We ran SevenNet-0 calculations in SevenNet for 8 crystals that contain antimony. The table gives the resulting Young's modulus, mean nearest-neighbour distance and formation energy for each of them.

```
crystal       structure  Young's modulus (GPa)  mean nearest-neighbour distance (Å)  formation energy (eV/atom)
Mn2NiCuBiSb        Pmm2                     62                               2.6125                      0.0456
GaIn4Sb3As2          Cm                     37                               2.6904                     -0.1598
In6BiSbAs2P2         C2                     36                               2.6824                     -0.1325
Al5Ga3SbP7           Cm                     82                               2.3882                     -0.4908
ScGeSbTe4          Cccm                     52                               2.9574                     -0.4201
Ga2SbAs           P-4m2                     48                               2.5611                     -0.2248
Al3InSbAs3         Ima2                     60                               2.5343                     -0.3473
ScAl2SbO6            R3                    193                               1.9575                     -2.6313
```

The largest mean nearest-neighbour distance in the table belongs to ScGeSbTe4, with 2.9574 Å, and the smallest to ScAl2SbO6, with 1.9575 Å. The mean nearest-neighbour distance and the Young's modulus tend to move in opposite directions: where the mean nearest-neighbour distance is larger, the Young's modulus is usually lower. An exception: ScGeSbTe4 has a mean nearest-neighbour distance of 2.9574 Å and In6BiSbAs2P2 one of 2.6824 Å, so the mean nearest-neighbour distance of ScGeSbTe4 is larger. Even so, the Young's modulus of ScGeSbTe4 (52 GPa) is higher than that of In6BiSbAs2P2 (36 GPa).